For 15 crystals of space group R3m, the band gaps were calculated with LDA using Quantum ESPRESSO, and the results are given below. The geometries are those obtained from an earlier relaxation with PBE. The mean atomic mass listed in the table follows from the formula of each crystal rather than from the computed results.

| crystal | band gap (eV) | mean atomic mass (u) |
|---|---|---|
| CaHfO2F2 | 4.5 | 48 |
| BaTiO3 | 2.5 | 47 |
| Al5As2P3 | 1.2 | 38 |
| Y2ScInN4 | 0.8 | 49 |
| Ti2Si3C5 | 0.7 | 24 |
| Ga5As2P3 | 0.6 | 59 |
| Hf4SeS7 | 0.5 | 85 |
| Zn2Cd2Te3Se | 0.2 | 102 |
| AlGaSbP | 0.2 | 62 |
| MoSiC2 | 0.0 | 37 |
| In2TeC | 0.0 | 92 |
| Hf2NbN2 | 0.0 | 96 |
| Ti2NbN2 | 0.0 | 43 |
| Si3GeC | 0.0 | 34 |
| In5As2P3 | 0.0 | 82 |

For the series Al5As2P3 1.2 eV, Ga5As2P3 0.6 eV, In5As2P3 0.0 eV, where only one element changes down its group, the band gap is found to decrease monotonically. In this table, the band gap does not follow the mean atomic mass in any clear way.